**Calculated gap between filled and empty levels and maximum shift of a host atom of xenon interstitials**

The table lists the gap between filled and empty levels and maximum shift of a host atom of 7 xenon interstitials, all calculated with r2SCAN in VASP 6.6.1.

| crystal | crystal structure | defect | gap between filled and empty levels (eV) | max. shift of a host atom (Å) |
|---|---|---|---|---|
| NaYbS2 | R-3m | Xe interstitial, cell of 29 atoms | 2.418 | 2.202 |
| HfWO5 | C2/m | Xe interstitial, cell of 29 atoms | 1.866 | 0.390 |
| Si3Sn3N8 | Pm | Xe interstitial, cell of 29 atoms | 1.793 | 0.394 |
| ScAl2GaSe6 | R3 | Xe interstitial, cell of 41 atoms | 0.723 | 2.972 |
| AlGa4P5 | R3m | Xe interstitial, cell of 41 atoms | 0.589 | 1.563 |
| Si7Ge | P3m1 | Xe interstitial, cell of 33 atoms | 0.051 | 1.591 |
| Si13Sn | R3 | Xe interstitial, cell of 43 atoms | 0.000 | 1.582 |

The gap between filled and empty levels ranges from 0.000 eV for the Xe interstitial in Si13Sn to 2.418 eV for the Xe interstitial in NaYbS2. We find no clear connection between the maximum shift of a host atom and the gap between filled and empty levels among these crystals.